This table collects calculated density and mean nearest-neighbour distance for 12 crystals that contain sulfur, obtained with PBEsol in SIESTA 5.4.2. The mean atomic mass is not a result of the calculations but follows from the formula.

| crystal | mean atomic mass (u) | density (g/cm³) | mean nearest-neighbour distance (Å) |
|---|---|---|---|
| ScZn2CuS4 (I-42m) | 45.94 | 3.804 | 2.33 |
| Zn2SeS (Pmc2_1) | 60.45 | 4.724 | 2.37 |
| GaCuTeS (I2_12_12_1) | 73.23 | 5.381 | 2.38 |
| Ag2GePbS4 (C2/m) | 77.98 | 6.618 | 2.65 |
| MgCd2SeS2 (P3m1) | 65.37 | 4.264 | 2.53 |
| Mg2Cd3SeS4 (R3m) | 59.31 | 3.964 | 2.50 |
| HgPbSeS (P4/mmm) | 129.71 | 8.823 | 2.88 |
| Zn3HgTe2S2 (P3m1) | 89.51 | 5.809 | 2.44 |
| ZnPbS2 (P4/mmm) | 84.17 | 6.485 | 2.77 |
| HfTi7S8 (P-6m2) | 48.13 | 5.425 | 2.46 |
| La2TeS (P4/mmm) | 109.37 | 6.219 | 3.08 |
| Y3PbS4 (Pm-3m) | 75.27 | 5.728 | 2.79 |

The mean nearest-neighbour distance and the mean atomic mass tend to rise together across the table. Compared with Zn3HgTe2S2, MgCd2SeS2 goes against the tendency. Its mean nearest-neighbour distance is larger (2.53 Å against 2.44 Å), but its mean atomic mass is lower (65.37 u against 89.51 u). Of all entries, La2TeS has the largest mean nearest-neighbour distance (3.08 Å) and ScZn2CuS4 the smallest mean nearest-neighbour distance (2.33 Å). Zn3HgTe2S2 and HfTi7S8 have nearly the same mean nearest-neighbour distance (2.44 Å and 2.46 Å) but clearly different mean atomic masses (89.51 u and 48.13 u).